# Density of states near the Fermi level, work function and surface energy, films that contain tungsten

For 6 films that contain tungsten, density of states near the Fermi level, work function and surface energy as calculated with PBEsol using GPAW 26.7.0.

```
crystal	crystal structure	film	DOS within 0.2 eV of the Fermi level (states/eV per atom)	work function (eV)	surface energy (J/m²)
VWMoSi6(100)	Fmm2	9.0 Å	0.7	4.308	2.412
Ga5W2(100)	P4/mbm	4.5 Å	0.4	4.392	1.571
W6Mo(110)	C2/m	8.6 Å	0.8	4.645	3.809
WMo3(110)	P4/mmm	8.9 Å	0.8	4.792	3.230
TaW2Mo(010)	Cmm2	6.8 Å	0.9	4.845	3.347
WMoSi4(101)	P4/mmm	5.9 Å	0.6	5.019	2.530
```

TaW2Mo(010) has the highest density of states near the Fermi level (0.9 states/eV per atom), and Ga5W2(100) has the lowest density of states near the Fermi level (0.4 states/eV per atom). Crystals with a higher density of states near the Fermi level mostly have a higher surface energy. VWMoSi6(100) and WMoSi4(101) go against this. VWMoSi6(100) has the higher density of states near the Fermi level (0.7 states/eV per atom against 0.6 states/eV per atom) but a lower surface energy (2.412 J/m² against 2.530 J/m²).